## Calculated density, Poisson's ratio and Young's modulus of crystals of space group P-43m

For 8 crystals of space group P-43m, the density, Poisson's ratio and Young's modulus were calculated with PBE, using the unnamed code, and are given below. The mean atomic mass in the table was not a result of the calculations but followed from the formula.

```
crystal,density (g/cm³),Poisson's ratio,Young's modulus (GPa),mean atomic mass (u)
Si7Sn,2.96,0.22,131,39
Li4Zn4As3P,4.38,0.20,102,45
SiSn3C4,6.10,0.22,242,54
Si3As4,4.13,0.23,94,55
Ge3As4,5.11,0.25,71,74
Ge5Sn3,5.25,0.24,76,90
Zr4Ni3PdSn4,7.76,0.26,171,94
Lu3ScAu4Sn4,10.47,0.29,108,153
```

No crystal in the table had a Poisson's ratio above that of Lu3ScAu4Sn4, which was 0.29, or below that of Li4Zn4As3P, which was 0.20. In most cases, a higher mean atomic mass went with a higher Poisson's ratio.

One counterexample was Li4Zn4As3P, whose mean atomic mass of 45 u was higher than that of Si7Sn, at 39 u. Its Poisson's ratio, 0.20, was nevertheless lower than the 0.22 found for Si7Sn. Averaged over the 3 crystals that contain silicon, the Poisson's ratio was 0.22. For the rest it was 0.25. PBE usually gives volumes slightly larger than measured, and so densities slightly too low. These calculations did not establish that all of the crystals can be made. Some of them have been described only on paper.